# A table of density, formation energy and mean nearest-neighbour distance for crystals of space group R3m

We calculated the density, formation energy and mean nearest-neighbour distance of 8 crystals of space group R3m with PET-OMAD-S, using UPET 0.3.1, and list them in the table. The mean atomic mass needs no calculation of the crystal, since it follows from the formula alone.

```
crystal        density (g/cm³)  mean atomic mass (u)  formation energy (eV/atom)  mean nearest-neighbour distance (Å)
Cs2CdPbBr3Cl3              4.6                 93.15                       -1.46                                2.901
Zn5Se4S                    5.2                 67.48                       -0.70                                2.401
TaAlSiC                    7.9                 62.01                       -0.23                                2.239
InN                        6.9                 64.41                       -0.01                                2.160
SiGe6Sn3                   5.3                 82.00                        0.06                                2.515
BiSe3                      7.4                111.47                        0.06                                2.910
SiGe5Sn2                   5.2                 78.58                        0.07                                2.498
K2Ba3Ca3                   2.4                 76.30                        0.12                                4.018
```

At 4.018 Å, the mean nearest-neighbour distance of K2Ba3Ca3 is the largest in the table. At the other end stands InN, whose mean nearest-neighbour distance of 2.160 Å is the smallest. Crystals with a larger mean nearest-neighbour distance tend to have a higher mean atomic mass as well. Not every pair fits, however. Compared with Cs2CdPbBr3Cl3, K2Ba3Ca3 has the larger mean nearest-neighbour distance, 4.018 Å against 2.901 Å, and still its mean atomic mass of 76.30 u is lower than the 93.15 u of Cs2CdPbBr3Cl3.